**Calculated bulk modulus and longitudinal speed of sound of crystals of space group P2/m**

The table below lists the bulk modulus and longitudinal speed of sound of 6 crystals of space group P2/m, as calculated with PBE in VASP 6.6.1. The mean atomic mass in the table is not a result of the calculations but follows from the formula.

| crystal | bulk modulus (GPa) | longitudinal speed of sound (km/s) | mean atomic mass (u) |
|---|---|---|---|
| Ti4Si3Ge | 125.73 | 6.466 | 43.54 |
| Al2CuAg | 97.68 | 4.743 | 56.34 |
| InCu2BiO4 | 105.93 | 4.616 | 64.36 |
| HfSi3O8 | 254.92 | 8.903 | 32.56 |
| AlInCu2O4 | 141.10 | 6.116 | 41.61 |
| CrFeB8 | 272.72 | 11.546 | 19.43 |

For most entries, a higher mean atomic mass is accompanied by a lower bulk modulus. This does not hold for InCu2BiO4 and Al2CuAg. The mean atomic mass of InCu2BiO4 is higher (64.36 u against 56.34 u), but its bulk modulus is higher (105.93 GPa against 97.68 GPa).

For the 3 crystals that contain copper, the mean bulk modulus is 114.90 GPa. For the remaining crystals it is 217.79 GPa. In this set, the bulk modulus is highest for CrFeB8 and lowest for Al2CuAg, with values of 272.72 GPa and 97.68 GPa.